With r2SCAN+D3(BJ) in VASP 6.6.1, the Poisson's ratio and density were calculated for 8 crystals with the rock-salt structure. The table collects the results.

```json
[
  {"crystal": "CuTe", "Poisson's ratio": 0.3528, "density (g/cm³)": 7.98},
  {"crystal": "SrSe", "Poisson's ratio": 0.2280, "density (g/cm³)": 4.55},
  {"crystal": "CdSe", "Poisson's ratio": 0.2941, "density (g/cm³)": 7.03},
  {"crystal": "MgO", "Poisson's ratio": 0.1787, "density (g/cm³)": 3.68},
  {"crystal": "SrO", "Poisson's ratio": 0.2354, "density (g/cm³)": 5.04},
  {"crystal": "SrTe", "Poisson's ratio": 0.2364, "density (g/cm³)": 4.82},
  {"crystal": "SrS", "Poisson's ratio": 0.2272, "density (g/cm³)": 3.65},
  {"crystal": "CaO", "Poisson's ratio": 0.2151, "density (g/cm³)": 3.39}
]
```

The highest Poisson's ratio in the table belongs to CuTe, at 0.3528, and the lowest to MgO, at 0.1787. Across the table, a higher Poisson's ratio is mostly found in crystals whose density is higher. Against this tendency, MgO has a higher density than SrS (3.68 g/cm³ against 3.65 g/cm³) but a lower Poisson's ratio (0.1787 against 0.2272). The 3 crystals that contain oxygen have a mean Poisson's ratio of 0.2097. For the others, the mean is 0.2677.